I calculated the densities of states near the Fermi level of 10 crystals that contain magnesium with revTPSS, using VASP, and the table lists the results. The structures used here had been relaxed beforehand with r2SCAN, not with the method of the calculations themselves. The mean atomic mass in the table is not a result of the calculations. It follows directly from the formula.

\begin{tabular}{lrr}
\hline
crystal & DOS within 0.2 eV of the Fermi level (states/eV per atom) & mean atomic mass (u) \\
\hline
Mg3InAg4 (R-3m) & 0.25 & 77 \\
MgAlMo4 (C2/m) & 0.76 & 73 \\
MgCd2SnO4 (P3m1) & 0.08 & 54 \\
MgZn2 (C2/c) & 0.26 & 52 \\
MgZn2 (cubic Laves) & 0.23 & 52 \\
Mg2ZnHgO4 (P4/mmm) & 0.10 & 47 \\
MgPbF6 (P4/mmm) & 0.33 & 43 \\
Mg2Ge (P4/nmm) & 0.28 & 40 \\
MgZnS2 (P4/mmm) & 0.11 & 38 \\
MgCuO2 (R3m) & 0.73 & 30 \\
\hline
\end{tabular}

The density of states near the Fermi level ranges from 0.08 states/eV per atom for MgCd2SnO4 to 0.76 states/eV per atom for MgAlMo4. I find no clear connection between mean atomic mass and density of states near the Fermi level among these crystals. Taking only the 4 crystals that contain zinc, I get a mean density of states near the Fermi level of 0.18 states/eV per atom. For the rest the mean is 0.41 states/eV per atom.